## Density of states near the Fermi level and lattice parameter a for a set of crystals with the fcc structure

For 15 crystals with the fcc structure, the density of states near the Fermi level and lattice parameter a were calculated with PBEsol. The calculations were run in VASP, and the results are collected in the table below.

| crystal | DOS within 0.2 eV of the Fermi level (states/eV per atom) | a (Å) |
|---|---|---|
| W | 1.254 | 3.999 |
| Cr | 1.758 | 3.575 |
| Be | 0.090 | 3.149 |
| Er | 8.759 | 4.949 |
| Lu | 1.371 | 4.795 |
| Rb | 0.899 | 7.022 |
| Co | 1.145 | 3.461 |
| Ta | 1.204 | 4.178 |
| Sb | 0.690 | 4.714 |
| Re | 0.837 | 3.880 |
| Fe | 1.636 | 3.408 |
| Pr | 6.243 | 4.494 |
| Mg | 0.464 | 4.491 |
| V | 1.699 | 3.770 |
| Sn | 0.530 | 4.739 |

The lattice parameter a ranges from 3.149 Å for Be to 7.022 Å for Rb. The density of states near the Fermi level and the lattice parameter a appear to vary independently of each other within this set.